**Calculated band gap and effective electron mass of crystals that contain oxygen**

For 13 crystals that contain oxygen I calculated the band gap and effective electron mass with LAK, using VASP, and the following table sets out the results. The geometries used here come from an earlier relaxation with PBEsol, which is a different method. The mean atomic mass is taken from the formula, so it is not a calculated result like the rest of the table.

```
crystal                    mean atomic mass (u)  band gap (eV)  electron mass (mₑ)
Cu4SO (P-43m)                                50           1.58               0.216
SiGeSnPbO8 (P2)                              46           1.59               0.222
Hf2Ge3O10 (C2/m)                             49           2.40               0.380
Li8Se3O (Pm-3m)                              26           3.35               0.477
Ca5Te4O (I4/mmm)                             73           1.59               0.496
BaSrZr2O6 (Fm-3m)                            50           3.99               0.521
Y2ScAlO6 (P4/mmm)                            35           2.96               0.522
Si3GeO8 (C2)                                 24           5.40               0.536
LiHf2BiO6 (R3)                               67           3.67               0.612
ScAlO3 (cubic perovskite)                    24           1.92               0.655
RbLaO2 (R-3m)                                64           3.81               0.656
LaLuTa2O8 (P2)                               67           4.65               1.911
LiCO2 (P2_1/c)                               13           3.84               2.511
```

I find the largest band gap for Si3GeO8, at 5.40 eV, and the smallest for Cu4SO, at 1.58 eV. As a rough rule, the larger the effective electron mass, the larger the band gap, with some exceptions. Compare ScAlO3 and BaSrZr2O6. The effective electron mass is 0.655 mₑ for ScAlO3 and 0.521 mₑ for BaSrZr2O6, the band gap 1.92 eV and 3.99 eV. Here the crystal with the larger effective electron mass has the smaller band gap, contrary to the trend. Here is another case that does not fit. Compared with Si3GeO8, RbLaO2 has the larger effective electron mass, 0.656 mₑ against 0.536 mₑ, and still its band gap is smaller: 3.81 eV as opposed to 5.40 eV. With 0.655 mₑ and 0.656 mₑ, ScAlO3 and RbLaO2 are almost equal in effective electron mass. Their band gap, however, is 1.92 eV and 3.81 eV.